**Calculated ionisation energy, surface energy, mean nearest-neighbour distance and band gap of films that contain aluminium**

Using LDA calculations run in CP2K, the ionisation energy, surface energy, mean nearest-neighbour distance and band gap were determined for 17 films that contain aluminium. The results are shown below.

| crystal | crystal structure | film | ionisation energy (eV) | surface energy (J/m²) | mean nearest-neighbour distance (Å) | band gap (eV) |
|---|---|---|---|---|---|---|
| AlSb(110) | zinc blende | 8.8 Å | 5.033 | 0.723 | 2.63 | 0.8 |
| AlTlSeS(11-20) | R3m | 3.7 Å | 5.897 | 0.243 | 2.50 | 1.5 |
| AlGaSbAs(11-20) | P3m1 | 6.2 Å | 5.177 | 0.690 | 2.47 | 0.4 |
| AlGa2As3(010) | Imm2 | 18.1 Å | 5.136 | 0.794 | 2.42 | 0.8 |
| Al2GaAs2P(010) | Imm2 | 5.9 Å | 5.351 | 1.016 | 2.38 | 0.4 |
| Al2S3(0001) | R-3c | 10.9 Å | 7.064 | 0.386 | 2.33 | 1.2 |
| Al3InBAs5(11-20) | R3m | 7.9 Å | 5.162 | 0.645 | 2.32 | 0.9 |
| AlP(10-10) | wurtzite | 10.0 Å | 5.820 | 0.978 | 2.30 | 1.8 |
| AlBSb2(11-20) | R3m | 4.0 Å | 5.340 | 0.571 | 2.28 | 1.1 |
| Al2In2BAs5(010) | Cm | 4.0 Å | 5.508 | 0.614 | 2.27 | 1.6 |
| AlBBiAs(11-20) | R3m | 7.9 Å | 4.876 | 0.855 | 2.19 | 0.5 |
| AlGaPN(11-20) | R3m | 7.1 Å | 5.483 | 0.719 | 1.96 | 1.0 |
| Al2PN(11-20) | P3m1 | 3.5 Å | 5.862 | 0.580 | 1.89 | 2.6 |
| GaAlN2(11-20) | P3m1 | 7.9 Å | 5.940 | 2.305 | 1.84 | 2.2 |
| AlN(10-10) | wurtzite | 16.2 Å | 5.868 | 2.494 | 1.84 | 3.0 |
| Al2O3(100) | C2/m | 11.5 Å | 7.153 | 0.927 | 1.77 | 4.6 |
| VAlO4(100) | I-4m2 | 3.7 Å | 8.022 | 0.592 | 1.74 | 2.9 |

- The ionisation energy ranges from 4.876 eV for AlBBiAs(11-20) to 8.022 eV for VAlO4(100).
- On the whole, the ionisation energy follows the band gap, with crystals of larger band gap mostly showing a higher ionisation energy.
- Comparing Al2PN(11-20) with Al2S3(0001) shows a departure from the tendency: Al2PN(11-20) has the larger band gap (2.6 eV versus 1.2 eV) but the lower ionisation energy (5.862 eV versus 7.064 eV).
- Taking the 6 crystals that contain arsenic as one group, their mean ionisation energy comes to 5.202 eV, against 6.135 eV for all other crystals in the table.